Listed below are 7 crystals that contain chromium together with their net spin moments per atom, as calculated in GPAW 26.7.0 at the PBE level. The geometries used here come from an earlier relaxation with PBEsol. The mean atomic mass is simply read off from the formula of each crystal, not obtained from the calculations.

| crystal | mean atomic mass (u) | net moment per atom (μB) |
|---|---|---|
| CrCoO4 (Pnma) | 29 | 0.132 |
| TaCrN2 (P-6m2) | 65 | 0.182 |
| Zr2Ta3CrN6 (P3m1) | 72 | 0.203 |
| Nb2Cr2C3 (I4/mmm) | 47 | 0.211 |
| Cr2BiSb3 (Pm) | 113 | 0.670 |
| LiCrPBr (P3m1) | 42 | 0.750 |
| Cr3Fe3Ge2 (Amm2) | 59 | 0.761 |

Sorting the crystals by net spin moment per atom does not bring any clear order to the mean atomic mass. Of the crystals listed, Cr3Fe3Ge2 has the largest net spin moment per atom (0.761 μB) and CrCoO4 the smallest (0.132 μB).